Here we look at 6 point defects in crystals that contain boron. For each one, the change in volume per atom, distance to the site's neighbours and maximum gap near the Fermi level were calculated with r2SCAN+D4, using the unnamed code.

```
crystal   crystal structure                      defect  change in volume (%)  mean distance to neighbours (Å)  max. gap near the Fermi level (eV)
BN                 wurtzite  As-doped, cell of 72 atoms                   3.3                           1.8209                                4.58
AlAg2BS4                I-4  Ga-doped, cell of 40 atoms                   2.7                           2.2544                                2.51
CuBC4N4               P-43m  Al-doped, cell of 40 atoms                  -1.3                           1.8235                                2.40
CuBS2                 I-42d                    6.25% Zn                   0.3                           2.2971                                1.88
B3PC6N2                  P1   S-doped, cell of 48 atoms                   3.2                           1.8257                                1.76
AlGaBAs3               P3m1  Zn-doped, cell of 54 atoms                  -0.3                           2.3754                                0.52
```

There is a tendency here: the larger the maximum gap near the Fermi level, the smaller the distance to the site's neighbours. It does not hold for every pair. Compared with Al-doped CuBC4N4, Ga-doped AlAg2BS4 has the larger maximum gap near the Fermi level (2.51 eV against 2.40 eV), yet its distance to the site's neighbours of 2.2544 Å is larger than the 1.8235 Å of Al-doped CuBC4N4. Among the crystals in the table, 3 contain nitrogen. Their mean distance to the site's neighbours is 1.8234 Å, whereas the mean for the others is 2.3090 Å.